# Crystals of space group R3m: elastic constant C33, density and elastic constant C11

The table lists the elastic constant C33, density and elastic constant C11 of 11 crystals of space group R3m, calculated with MACE-MPA-0 in MACE 0.3.16.

```
crystal     C33 (GPa)  density (g/cm³)  C11 (GPa)
HfTa2MoC4         563           12.623     600.83
Co2NiPt           346           12.316     377.44
Co2Cu4Pt          258           10.787     278.78
Zr2AuIrSn2        185            9.980     181.91
NiCu2Ag           205            9.120     210.17
La2AgIrSb2         67            8.153     119.10
CaZnPt3O8         157            8.133     221.25
SrLi3AuSb2         89            5.814      84.15
Ge4Te3S            33            5.489      67.02
Al4SbAs2N         141            3.836      35.05
MgZn4SeS4         119            3.801     103.19
```

Crystals with a higher density mostly have a higher elastic constant C11 as well. The tendency does not hold for Zr2AuIrSn2 and CaZnPt3O8. Although Zr2AuIrSn2 has the higher density of the two (9.980 g/cm³, 8.133 g/cm³), its elastic constant C11 of 181.91 GPa is lower than the 221.25 GPa of CaZnPt3O8.

The extremes of density are HfTa2MoC4 with 12.623 g/cm³ and MgZn4SeS4 with 3.801 g/cm³. The 3 crystals that contain antimony have a mean density of 5.934 g/cm³. The others average 9.031 g/cm³.